Calculated gap between filled and empty levels, maximum atomic spin moment and substitution energy for arsenic-doped crystals

We calculated the gap between filled and empty levels, maximum atomic spin moment and substitution energy of 7 arsenic-doped crystals with r2SCAN+D3(BJ), using the unnamed code. The results are collected in the table.

\begin{tabular}{lrrrrr}
\hline
crystal & crystal structure & defect & gap between filled and empty levels (eV) & max. spin moment of an atom (μB) & substitution energy (eV) \\
\hline
ZnAg2SiS4 & Pc & As-doped, cell of 32 atoms & 0.503 & 0.270 & 2.153 \\
CsAgC2 & P4\_2/mmc & As-doped, cell of 32 atoms & 0.318 & 0.318 & 1.568 \\
HfNb3O6 & R-3 & As-doped, cell of 40 atoms & 0.280 & 0.208 & 6.951 \\
In2S3 & R-3c & As-doped, cell of 30 atoms & 0.202 & 0.424 & 2.440 \\
Pt2Sn3S10 & C2/m & As-doped, cell of 45 atoms & 0.142 & 0.328 & 2.254 \\
KNaSe & half-Heusler & As-doped, cell of 24 atoms & 0.000 & 0.552 & 3.232 \\
Li2O & antifluorite & As-doped, cell of 48 atoms & 0.000 & 0.347 & 8.358 \\
\hline
\end{tabular}

There was a general trend in the table for the maximum atomic spin moment to be smaller when the gap between filled and empty levels was larger. Comparing As-doped ZnAg2SiS4 with As-doped HfNb3O6 gave an exception. As-doped ZnAg2SiS4 had a larger gap between filled and empty levels, 0.503 eV against 0.280 eV, and still a maximum atomic spin moment that was larger, 0.270 μB against 0.208 μB. We considered neutral defects only, with energies given for exchange of atoms with the pure elements.